### Results for point defects in crystals that contain aluminium: outward shift of the neighbours and gap between filled and empty levels

For 8 point defects in crystals that contain aluminium, the outward shift of the neighbours and gap between filled and empty levels were calculated in the unnamed code with PBE, and the table collects the results.

```json
[
  {"crystal": "Sc4AlInN6", "crystal structure": "C2/m", "defect": "In-on-Sc antisite (site 1 of 2), cell of 24 atoms", "mean outward shift of neighbours (Å)": 0.05, "gap between filled and empty levels (eV)": 1.291},
  {"crystal": "Al3Ga2InTe6", "crystal structure": "–", "defect": "Al-on-Ga antisite, sheet, cell of 36 atoms", "mean outward shift of neighbours (Å)": 0.01, "gap between filled and empty levels (eV)": 1.762},
  {"crystal": "AlN", "crystal structure": "P6_3/mmc", "defect": "N vacancy, cell of 47 atoms", "mean outward shift of neighbours (Å)": -0.01, "gap between filled and empty levels (eV)": 0.000},
  {"crystal": "Al3Ga3Bi2As4", "crystal structure": "Cm", "defect": "Ga-on-As antisite (site 2 of 2), cell of 48 atoms", "mean outward shift of neighbours (Å)": -0.02, "gap between filled and empty levels (eV)": 0.000},
  {"crystal": "Al3As2P", "crystal structure": "Imm2", "defect": "Al vacancy (next to 2 As and 2 P), cell of 29 atoms", "mean outward shift of neighbours (Å)": -0.06, "gap between filled and empty levels (eV)": 0.000},
  {"crystal": "Al2In2Sb3As", "crystal structure": "Pm", "defect": "Al-on-In antisite (site 4 of 4), cell of 32 atoms", "mean outward shift of neighbours (Å)": -0.13, "gap between filled and empty levels (eV)": 0.043},
  {"crystal": "Al2InAs2P", "crystal structure": "Imm2", "defect": "Al-on-In antisite, cell of 30 atoms", "mean outward shift of neighbours (Å)": -0.15, "gap between filled and empty levels (eV)": 1.369},
  {"crystal": "GaAlSb2", "crystal structure": "R3m", "defect": "Ga-on-Sb antisite (next to 3 Al and 1 Ga), cell of 28 atoms", "mean outward shift of neighbours (Å)": -0.15, "gap between filled and empty levels (eV)": 0.000}
]
```

The values showed no evident connection between gap between filled and empty levels and outward shift of the neighbours. Across the table, the 4 crystals that contain indium had a mean gap between filled and empty levels of 1.116 eV, and the others one of 0.000 eV.